## Calculated formation energy and band gap of crystals of space group Pnma

The table below lists the formation energy and band gap of 13 crystals of space group Pnma, calculated with PBEsol in Quantum ESPRESSO 7.5. From the formula alone follows the mean atomic mass, so this column is not a calculated result.

| crystal | formation energy (eV/atom) | band gap (eV) | mean atomic mass (u) |
|---|---|---|---|
| Y2ZrO5 | -3.5808 | 3.94 | 44 |
| CsPbI3 | -1.2263 | 2.38 | 144 |
| InPO4 | -2.1061 | 2.96 | 35 |
| PtSi | -0.7335 | 0.00 | 112 |
| TaNiB2 | -0.6919 | 0.00 | 65 |
| Al3Ni | -0.4117 | 0.00 | 35 |
| CsPbCl3 | -1.5690 | 3.18 | 89 |
| NbPdSi | -0.7609 | 0.00 | 76 |
| TaIrSi | -0.8557 | 0.00 | 134 |
| CsPbBr3 | -1.4411 | 2.76 | 116 |
| K3LiGe4 | -0.2572 | 1.13 | 52 |
| AgAsS | -0.0582 | 0.00 | 72 |
| RbBaI3 | -1.8766 | 3.56 | 121 |

At -0.0582 eV/atom, the formation energy of AgAsS is the highest in the table, while Y2ZrO5 has the lowest, -3.5808 eV/atom. There is a tendency for the formation energy to be lower where the band gap is larger. This does not hold for K3LiGe4 and NbPdSi. The band gap of K3LiGe4 is larger (1.13 eV against 0.00 eV), while its formation energy is higher (-0.2572 eV/atom against -0.7609 eV/atom). The formation energy rises steadily along CsPbCl3 -1.5690 eV/atom, CsPbBr3 -1.4411 eV/atom, CsPbI3 -1.2263 eV/atom, where a single element is replaced by the next one down its group.